The table below lists the calculated change in volume per atom, distance to the site's neighbours and substitution energy of 6 fluorine-doped crystals. All values were obtained with PBE+D3(BJ) in the unnamed code.

```
crystal  crystal structure                                                               defect  change in volume (%)  mean distance to neighbours (Å)  substitution energy (eV)
ZnSn3O4               Pmm2                                            F-doped, cell of 32 atoms                  -3.3                            2.204                      -0.2
WMoS2O2              P-6m2                                            F-doped, cell of 24 atoms                  -2.5                            2.229                      -0.7
VWO4                 P-6m2                                            F-doped, cell of 24 atoms                  -1.6                            2.156                       1.5
SnO                 P4/nmm                                            F-doped, cell of 32 atoms                  -1.3                            2.396                      -0.1
WS2               P6_3/mmc  F-doped, +2.4% biaxial strain in the (0001) plane, cell of 24 atoms                  -0.4                            2.343                       0.6
CdSn2O3               C2/m                                            F-doped, cell of 36 atoms                   1.3                            2.470                      -0.1
```

The distance to the site's neighbours ranges from 2.156 Å for F-doped VWO4 to 2.470 Å for F-doped CdSn2O3. A larger distance to the site's neighbours usually goes along with a larger change in volume per atom, although the pattern is not strict.

The trend fails for F-doped ZnSn3O4 against F-doped VWO4: F-doped ZnSn3O4 leads in distance to the site's neighbours (2.204 Å against 2.156 Å), but its change in volume per atom is smaller (-3.3 % against -1.6 %). Separating out the 3 crystals that contain tin gives an average distance to the site's neighbours of 2.357 Å for this group and 2.243 Å for all others. All defects are taken to be neutral. Their energies are given for atoms exchanged with the pure elements.